This table gathers calculated values of mean nearest-neighbour distance, layer spacing, band gap and interlayer binding energy for 11 sheets that contain tellurium. The calculations used LDA and were run in CP2K.

| crystal | form | mean nearest-neighbour distance (Å) | layer spacing (Å) | band gap (eV) | binding energy of the two layers (J/m²) |
|---|---|---|---|---|---|
| Bi2Te3 | parallel, Te over Bi | 3.072 | 10.48 | 0.6 | 0.220 |
| GeBi2Te4 | parallel, Te over a deeper Te | 2.996 | 13.71 | 0.0 | 0.285 |
| BiSbTeSe2 | turned 180°, Se over Se | 2.880 | 10.65 | 0.6 | 0.108 |
| InTe | turned 180°, Te over Te | 2.781 | 9.62 | 1.2 | 0.069 |
| TiTe2 | parallel, Te over Ti | 2.731 | 6.80 | 0.0 | 0.236 |
| MoTe2 | turned 180°, Te over Te | 2.706 | 7.70 | 1.1 | 0.111 |
| Sc2GeTe2Se2 | parallel, Se over Ge | 2.680 | 13.52 | 0.0 | 0.206 |
| VTe2 | parallel, Te over a hollow | 2.668 | 6.66 | 0.0 | 0.290 |
| GaInTe2 | parallel, Te over a hollow | 2.658 | 8.51 | 0.8 | 0.158 |
| MoTeSe | turned 180°, Te over Mo | 2.584 | 6.66 | 0.7 | 0.263 |
| TiTeSe | parallel, Se over Se | 2.582 | 6.27 | 0.0 | 0.275 |

The interlayer binding energy ranges from 0.069 J/m² for InTe to 0.290 J/m² for VTe2. The interlayer binding energy and the band gap broadly move in opposite directions: where the interlayer binding energy is higher, the band gap is mostly smaller. Compare MoTeSe and Sc2GeTe2Se2: the interlayer binding energy is higher for MoTeSe (0.263 J/m² against 0.206 J/m²), while the band gap of MoTeSe is larger (0.7 eV against 0.0 eV).